Crystals of space group R-3c: c-axis lattice thermal conductivity at 300 K and elastic constant C12

We calculated c-axis lattice thermal conductivity at 300 K and elastic constant C12 for 6 crystals of space group R-3c. The method was PET-OMat-S. The program was UPET 0.3.1. The results are listed below.

| crystal | c-axis lattice thermal conductivity at 300 K (W/(m K)) | C12 (GPa) |
|---|---|---|
| Al2Se3 | 6.00 | 53.0 |
| Al2S3 | 11.37 | 63.8 |
| LaAlO3 | 8.22 | 108.2 |
| LuBO3 | 8.93 | 116.2 |
| AlBO3 | 34.85 | 139.3 |
| GaBO3 | 13.61 | 141.4 |

A higher c-axis lattice thermal conductivity at 300 K tends to go with a higher elastic constant C12. Al2S3 and LaAlO3 are one exception to this. The c-axis lattice thermal conductivity at 300 K of Al2S3 is higher (11.37 W/(m K) against 8.22 W/(m K)). Its elastic constant C12 is lower (63.8 GPa against 108.2 GPa).